**Calculated mean nearest-neighbour distance and lattice parameter b for crystals of space group P2/m that contain sulfur**

The values below were calculated, not measured. They cover mean nearest-neighbour distance and lattice parameter b for 18 crystals of space group P2/m that contain sulfur and were obtained with PBE in CP2K.

| crystal | mean nearest-neighbour distance (Å) | b (Å) |
|---|---|---|
| Pb4Te2SeS | 3.13 | 4.498 |
| Pb6Se5S | 3.09 | 4.390 |
| Sn4Te2SeS | 3.05 | 4.394 |
| Sn6Se5S | 3.01 | 4.287 |
| Cd4Te2SeS | 2.89 | 4.139 |
| MgSnPb4S6 | 2.86 | 4.147 |
| Cd6Se5S | 2.81 | 4.040 |
| Ge6Se5S | 2.81 | 3.994 |
| ZrHfNb2S8 | 2.60 | 3.871 |
| TaNb3S8 | 2.43 | 3.350 |
| Nb2S5 | 2.39 | 4.762 |
| NiAgSe2S2 | 2.34 | 3.820 |
| NiCuSe2S2 | 2.31 | 3.725 |
| LiNiSe2S2 | 2.30 | 3.721 |
| FeSeS | 2.30 | 3.509 |
| ReMoC2S2 | 2.15 | 3.068 |
| CrMoC2S2 | 2.06 | 3.052 |
| WMoSO9 | 1.78 | 3.758 |

A tendency showed between lattice parameter b and mean nearest-neighbour distance: the two mostly rose together. Nb2S5 and Cd4Te2SeS did not fit the tendency. Nb2S5 had the larger lattice parameter b, 4.762 Å against 4.139 Å, and still the smaller mean nearest-neighbour distance, 2.39 Å against 2.89 Å.